Worked example: band gaps of crystals of space group P3m1

Below you will find 11 crystals of space group P3m1, together with their band gaps. These numbers were calculated using VASP and HLE17. Before these calculations, the crystal structures were relaxed with a different method, r2SCAN. Bear in mind that the mean atomic mass needs no calculation of this kind, since it comes straight from the formula.

```
crystal	mean atomic mass (u)	band gap (eV)
Si11C	26.7	0.00
TaSi4C5	35.3	0.00
GaIn3As4	89.2	0.00
GaIn3N4	58.8	0.45
Si11Sn	35.6	0.48
ZnCdO2	52.4	0.70
GaIn3P4	67.3	0.86
ZnCdTe2	108.2	1.41
ZnCdSe2	83.9	1.59
Si4GeC5	24.5	2.46
HfZnN2	68.0	2.63
```

The series GaIn3N4 0.45 eV, GaIn3P4 0.86 eV, GaIn3As4 0.00 eV changes just one element, going down a group of the periodic table. The band gap, however, goes up at some steps and down at others. There is no clear link between the mean atomic mass and the band gap among these crystals. GaIn3P4 and HfZnN2 have nearly the same mean atomic mass (67.3 u and 68.0 u), but their band gap differs clearly: 0.86 eV against 2.63 eV.